Calculated values: Poisson's ratio, elastic constant C11 and longitudinal speed of sound of crystals that contain gallium

For 10 crystals that contain gallium I calculated Poisson's ratio, elastic constant C11 and longitudinal speed of sound with SG4. The runs were done in VASP, and the results are in the table.

| crystal | Poisson's ratio | C11 (GPa) | longitudinal speed of sound (km/s) |
|---|---|---|---|
| Ga2TeSe2 (I4_1md) | 0.21 | 51.61 | 2.9 |
| GaAgHg2Te4 (I-42m) | 0.35 | 57.71 | 3.0 |
| GaHgSbTe (R3m) | 0.31 | 73.82 | 3.3 |
| Sc2GaAg (P4/mmm) | 0.31 | 162.40 | 4.9 |
| Sc2ZnGa (P4/mmm) | 0.26 | 175.57 | 5.4 |
| Sc2GaCu (P4/mmm) | 0.28 | 172.26 | 5.4 |
| Sc2AlGa (P4/mmm) | 0.29 | 169.78 | 5.7 |
| Ga2In5N7 (R3m) | 0.33 | 233.06 | 5.7 |
| Al4GaAs3N2 (I-4m2) | 0.30 | 182.16 | 6.4 |
| MgGa2O4 (spinel) | 0.31 | 235.27 | 7.3 |

The highest elastic constant C11 in the table belongs to MgGa2O4 (235.27 GPa), the lowest to Ga2TeSe2 (51.61 GPa). Sorting by elastic constant C11 roughly sorts by longitudinal speed of sound as well, with a higher elastic constant C11 usually meaning a higher longitudinal speed of sound. Sc2ZnGa and Sc2AlGa do not fit the tendency. The elastic constant C11 of Sc2ZnGa is higher (175.57 GPa against 169.78 GPa), while its longitudinal speed of sound is lower (5.4 km/s against 5.7 km/s). Mean elastic constant C11: 61.05 GPa for the 3 crystals that contain tellurium, 190.07 GPa for the remaining ones.